**Mean nearest-neighbour distance and surface energy, computed for films that contain indium**

Below you'll find the mean nearest-neighbour distance and surface energy of 10 films that contain indium. Everything was calculated in UPET 0.3.1 at the PET-OMat-S level.

```
crystal           crystal structure    film  mean nearest-neighbour distance (Å)  surface energy (J/m²)
InBi(110)               zinc blende  19.3 Å                               2.9623                    0.2
In2Au(111)             antifluorite   7.5 Å                               2.8609                    0.4
Lu2InPd2(100)                P4/mbm   7.6 Å                               2.8284                    1.2
In2AsP(110)                   I-42d   8.6 Å                               2.5861                    0.5
AlIn4P5(11-20)                  R3m   4.1 Å                               2.4570                    0.5
Ga2InAs2P(11-20)               P3m1   4.1 Å                               2.4196                    0.4
AlGa2InP4(010)                   Cm   3.9 Å                               2.3392                    0.5
GaIn3AsN3(11-20)               P3m1   5.4 Å                               2.1343                    0.6
MgTiIn2N4(11-20)              P-6m2   7.0 Å                               2.0264                    1.2
ScAl2InN4(11-20)               P3m1   6.6 Å                               1.9031                    1.4
```

Crystals with a larger mean nearest-neighbour distance mostly have a lower surface energy. It doesn't hold for Lu2InPd2(100) compared with AlGa2InP4(010). Its mean nearest-neighbour distance is larger (2.8284 Å against 2.3392 Å), yet its surface energy, at 1.2 J/m², is higher than that of AlGa2InP4(010), at 0.5 J/m².